# Crystals that contain strontium compared by density and volume per atom

This table covers 9 crystals that contain strontium. For each, it gives the density and volume per atom, calculated with PBEsol in VASP 6.6.1.

| crystal | density (g/cm³) | volume per atom (Å³) |
|---|---|---|
| SrLiAl (P6_3/mmc) | 2.43 | 27.642 |
| Sr3Li (Fm-3m) | 2.45 | 45.629 |
| Sr6SeCN2 (P4/mmm) | 4.31 | 24.827 |
| Sr2CrN3 (P-1) | 4.89 | 15.243 |
| SrZrO3 (I4/mcm) | 5.48 | 13.745 |
| Sr2OsH6 (Fm-3m) | 5.73 | 11.971 |
| SrCeAlO4 (I4mm) | 6.20 | 12.198 |
| SrRuO3 (P6_3/mmc) | 6.45 | 12.188 |
| SrEuAu2As2 (P-3m1) | 9.30 | 23.301 |

The highest density in the table belongs to SrEuAu2As2 (9.30 g/cm³). The lowest density belongs to SrLiAl (2.43 g/cm³). Crystals with a larger volume per atom tend to have a lower density.

An exception is SrEuAu2As2. Its volume per atom of 23.301 Å³ is larger than the 11.971 Å³ of Sr2OsH6. Its density of 9.30 g/cm³ is higher than the 5.73 g/cm³ of Sr2OsH6. SrEuAu2As2 is denser than Sr2OsH6 despite its larger volume per atom. The reason is its heavier atoms: the mean atomic mass is 130.6 u, against 41.3 u for Sr2OsH6.